**Densities of states near the Fermi level of crystals of space group Pmma**

This table covers 7 crystals of space group Pmma. Their densities of states near the Fermi level were calculated with PBEsol using VASP. The crystal structures had been relaxed with PBE before these calculations. The column of mean atomic masses is taken from the formulas and not from the calculations.

<table>
<tr><th>crystal</th><th>mean atomic mass (u)</th><th>DOS within 0.2 eV of the Fermi level (states/eV per atom)</th></tr>
<tr><td>SiSn</td><td>73.40</td><td>0.15</td></tr>
<tr><td>Pt2SiGe</td><td>122.72</td><td>0.19</td></tr>
<tr><td>Pd2SiGe</td><td>78.39</td><td>0.24</td></tr>
<tr><td>MgCd</td><td>68.36</td><td>0.35</td></tr>
<tr><td>HfNiSi2</td><td>73.34</td><td>0.44</td></tr>
<tr><td>HfPtSi2</td><td>107.44</td><td>0.52</td></tr>
<tr><td>HfIrSi2</td><td>106.72</td><td>0.55</td></tr>
</table>

Sorting the table by mean atomic mass does not bring the densities of states near the Fermi level into any clear order. A mean density of states near the Fermi level of 0.50 states/eV per atom holds for the 3 crystals that contain hafnium. For the remaining crystals it is 0.23 states/eV per atom. In this set the density of states near the Fermi level is highest for HfIrSi2 (0.55 states/eV per atom) and lowest for SiSn (0.15 states/eV per atom). Close in mean atomic mass at 73.40 u and 73.34 u, SiSn and HfNiSi2 stand well apart in density of states near the Fermi level, at 0.15 states/eV per atom and 0.44 states/eV per atom.